**Results for point defects in crystals that contain scandium: change in volume per atom and distance to the site's neighbours**

Below are 12 point defects in crystals that contain scandium with their change in volume per atom and distance to the site's neighbours. All values come from PET-OMAD-S+D3(BJ) calculations run in UPET.

| crystal | crystal structure | defect | change in volume (%) | mean distance to neighbours (Å) |
|---|---|---|---|---|
| Sc2CdO4 | R3m | In-doped, cell of 28 atoms | -0.3 | 2.089 |
| Sc4In3N7 | C2/m | Sn-doped, cell of 28 atoms | -0.2 | 2.219 |
| ScAlIn2N4 | Pm | 6.25% O | -0.1 | 2.128 |
| YScInN3 | I4mm | 3.7% O | 0.0 | 2.361 |
| YScGaN3 | P3m1 | 25% Ge | 0.0 | 2.136 |
| YSc2AlN4 | C2/m | 12.5% Zr, +1% biaxial strain in the (100) plane | 0.2 | 2.235 |
| ScAuSn | half-Heusler | 6.25% Y | 0.7 | 2.821 |
| Sc5AlN6 | C2/m | 8.33% C | 1.1 | 2.188 |
| Sc2AlInN4 | P2/m | Pb-doped, cell of 32 atoms | 1.1 | 2.259 |
| Sc7AlN8 | C2/m | S-doped, cell of 32 atoms | 3.2 | 2.369 |
| YSc5GaN7 | Cm | 7.14% S | 3.5 | 2.405 |
| Ba2ScNbO6 | Fm-3m | 16.7% Cl | 10.6 | 2.473 |

The distance to the site's neighbours and the change in volume per atom tend to rise together: where the distance to the site's neighbours is larger, the change in volume per atom is usually larger. YScInN3 with 3.7% O and Sc5AlN6 with 8.33% C break the pattern. YScInN3 with 3.7% O has the larger distance to the site's neighbours, 2.361 Å to 2.188 Å, but its change in volume per atom is smaller, 0.0 % to 1.1 %. Likewise, ScAuSn with 6.25% Y has a larger distance to the site's neighbours than S-doped Sc7AlN8 (2.821 Å against 2.369 Å) but a change in volume per atom that is smaller (0.7 % against 3.2 %).